### Computed distance to the site's neighbours, maximum gap near the Fermi level and change in volume per atom in point defects in crystals that contain silicon

The table below lists the distance to the site's neighbours, maximum gap near the Fermi level and change in volume per atom of 9 point defects in crystals that contain silicon, which I calculated with PBEsol in the unnamed plane-wave code.

```
crystal,crystal structure,defect,mean distance to neighbours (Å),max. gap near the Fermi level (eV),change in volume (%)
Si3N4,P6_3/m,16.7% Pb,2.0814,1.587,8.8
HfSiO4,P2_1,"Fe-doped, cell of 24 atoms",1.7642,1.217,3.7
SiB3,Imma,"Bi-doped, cell of 64 atoms",2.2017,1.231,2.1
Al2SiGeO7,Cm,3.57% F,1.6887,2.236,2.0
Ge2SiN4,Pm,6.25% O,1.9258,2.248,1.8
SiC,P6_3mc,3.12% Sn,2.0736,1.538,1.5
Si3Ge,P3m1,"Mg-doped, cell of 36 atoms",2.5744,0.212,1.4
SiGe,zinc blende,3.7% In,2.5458,0.323,1.1
SiGeO4,C2,"N-doped, cell of 36 atoms",1.7006,2.278,0.4
```

There was a general tendency for a larger distance to the site's neighbours to go with a smaller maximum gap near the Fermi level. Si3N4 with 16.7% Pb and Fe-doped HfSiO4 did not fit this. The distance to the site's neighbours of Si3N4 with 16.7% Pb was larger (2.0814 Å against 1.7642 Å), but its maximum gap near the Fermi level was larger, 1.587 eV against 1.217 eV.